### Results for films that contain nitrogen: electron affinity, minimum direct gap and surface energy

The following table holds calculated values of the electron affinity, minimum direct gap and surface energy for 15 films that contain nitrogen. The calculations were done with PBEsol in Quantum ESPRESSO.

```
crystal,crystal structure,film,electron affinity (eV),minimum direct gap (eV),surface energy (J/m²)
Sc2Al2InN5(100),C2/m,8.8 Å,3.731,0.70,2.83
YScAlN3(11-20),P3m1,4.8 Å,2.857,0.64,2.56
Al2GaN3(010),Imm2,4.7 Å,3.865,2.10,2.50
Al5GaN6(10-10),P31m,4.7 Å,3.501,1.96,2.48
Sc3Ga2N5(001),C2/m,19.7 Å,4.221,1.14,1.91
ZnSiN2(100),Pna2_1,5.2 Å,3.312,2.50,1.84
Sc3InN4(100),I4/mmm,6.8 Å,2.741,1.29,1.18
AlB3PN3(010),Cm,5.6 Å,3.729,1.67,1.09
GaN(001),rock salt,12.7 Å,4.567,1.64,1.05
YIn2N3(010),Immm,4.8 Å,3.597,0.51,0.90
GaBN2(11-20),P3m1,8.6 Å,3.066,2.15,0.61
Sr3GaN3(0001),P6_3/m,10.7 Å,2.801,0.78,0.56
In3As2N(100),Imm2,4.0 Å,3.731,1.73,0.48
Ba3GaN3(0001),P6_3/m,11.4 Å,2.254,0.74,0.41
GaInSbN(11-20),P3m1,7.8 Å,4.381,0.34,0.23
```

The electron affinity is largest for GaN(001) (4.567 eV) and smallest for Ba3GaN3(0001) (2.254 eV). No clear relation between the electron affinity and the surface energy can be seen in this table. The electron affinity is almost equal for YScAlN3(11-20) (2.857 eV) and Sr3GaN3(0001) (2.801 eV), whereas the surface energy differs clearly, at 2.56 J/m² against 0.56 J/m².